# Crystals that contain gold, calculated density, mean nearest-neighbour distance and formation energy

For 15 crystals that contain gold, density, mean nearest-neighbour distance and formation energy were calculated with r2SCAN using the unnamed plane-wave code and are tabulated below. The mean atomic mass is not calculated but follows from the formula.

| crystal | structure | mean atomic mass (u) | density (g/cm³) | mean nearest-neighbour distance (Å) | formation energy (eV/atom) |
|---|---|---|---|---|---|
| Cu2Au4Pd3Sb3 | P3m1 | 133 | 10.86 | 2.6033 | 0.092 |
| AuSnAs | C2 | 130 | 8.58 | 2.5538 | -0.104 |
| LaZnAuAs2 | P3m1 | 110 | 8.02 | 2.6684 | -0.819 |
| AuSbS3 | C2/c | 83 | 5.98 | 2.4314 | -0.055 |
| BaAl2AuGe | I4mm | 92 | 6.81 | 2.7581 | -0.611 |
| CuAuSn | R-3m | 126 | 10.99 | 2.6028 | 0.005 |
| Hf3Au4 | R-3 | 189 | 16.42 | 2.7782 | -0.487 |
| Au2BrCl | I4_1md | 127 | 7.67 | 2.3411 | -0.281 |
| Nb8Au | I4/mmm | 104 | 9.67 | 2.8340 | -0.072 |
| Ag2Au | C2/c | 138 | 13.16 | 2.9006 | -0.066 |
| NiAuF6 | P3 | 46 | 6.12 | 1.9447 | -1.483 |
| Au9HgSn2 | C2 | 184 | 16.26 | 2.8863 | 0.009 |
| NbAu2 | I4/mmm | 162 | 15.43 | 2.8370 | -0.055 |
| Cu3Au3Sn2 | Amm2 | 127 | 12.43 | 2.6502 | 0.033 |
| InAg2Au | P-3m1 | 132 | 11.58 | 2.8926 | 0.008 |

At 2.9006 Å, the mean nearest-neighbour distance of Ag2Au is the largest mean nearest-neighbour distance in the table. At 1.9447 Å, that of NiAuF6 is the smallest mean nearest-neighbour distance. Density and mean nearest-neighbour distance tend to rise together. Compared with BaAl2AuGe, CuAuSn has the higher density (10.99 g/cm³ against 6.81 g/cm³), yet its mean nearest-neighbour distance of 2.6028 Å is smaller than the 2.7581 Å of BaAl2AuGe.

These calculations do not show whether all of these crystals can be made. Some exist only on paper.